Computed Young's modulus and formation energy for a set of crystals that contain zinc

The 7 crystals that contain zinc below are listed with their Young's modulus and formation energy, computed by LDA in GPAW 26.7.0. Unlike the other columns, the mean atomic mass requires no calculation beyond the formula.

```
crystal,Young's modulus (GPa),formation energy (eV/atom),mean atomic mass (u)
CaZn3O4 (Pm-3m),220,-1.927,38
ZnGeP2 (I-42d),136,-0.222,50
ZnSe (zinc blende),83,-0.672,72
ZnSiP2 (I-42d),147,-0.332,39
MgZnCdHgTe4 (I-4),44,-0.434,114
Mg3ZnSe4 (P4/mmm),117,-1.057,57
MgZnCd2Te4 (I-4),45,-0.486,103
```

Each crystal's rank in mean atomic mass, counted from the top, equals its rank in Young's modulus counted from the bottom. Crystals that contain magnesium (3 in the table) average 69 GPa in Young's modulus, against 146 GPa for the others. The Young's modulus ranges from 44 GPa for MgZnCdHgTe4 to 220 GPa for CaZn3O4.